### Crystals with the bcc structure: density and lattice parameter a

Calculated values of density and lattice parameter a are given below for 9 crystals with the bcc structure. All calculations used PET-OMat-S and were run in UPET.

```
crystal,density (g/cm³),a (Å)
K,0.9,5.263
Ca,1.6,4.379
Zr,6.6,3.572
Ga,6.0,3.381
Al,2.6,3.247
Mo,10.1,3.161
Pd,11.5,3.134
Ir,21.2,3.112
Ru,11.7,3.058
```

A higher density tends to go with a smaller lattice parameter a, although not in every case. This does not hold for every pair. Zr has the higher density (6.6 g/cm³ against 2.6 g/cm³ for Al), yet its lattice parameter a is larger: 3.572 Å against 3.247 Å. The density ranges from 0.9 g/cm³ for K to 21.2 g/cm³ for Ir.